Listed below are 10 point defects in crystals that contain molybdenum together with their change in volume per atom and distance to the site's neighbours. These values were obtained from calculations with PET-OMAD-S performed in UPET.

```
crystal,crystal structure,defect,change in volume (%),mean distance to neighbours (Å)
WMoSi4,P2_1/m,12.5% Bi,8.8,2.7950
IrMo3,Pm-3n,25% Pt,0.3,2.7691
Mo,bcc,3.12% W,0.1,2.7131
BaMoO4,I4_1/a,25% Sr,-3.2,2.6465
Mo5Ge3,I4/mcm,16.7% As,0.1,2.6307
Mo3PC2,R32,"Te-doped, cell of 24 atoms",6.6,2.5476
TiMo3N4,P-6m2,6.25% S,3.1,2.2914
NbMoN2,P-6m2,25% C,0.9,2.1962
Ti3Mo3Si2C4,P3m1,11.1% Hf,1.3,2.1919
TaMoN2,P3m1,6.25% C,0.4,2.1579
```

Within this set of crystals, the change in volume per atom and the distance to the site's neighbours showed no clear connection. Among these crystals, BaMoO4 with 25% Sr had the smallest change in volume per atom (−3.2 %) and WMoSi4 with 12.5% Bi the largest (8.8 %).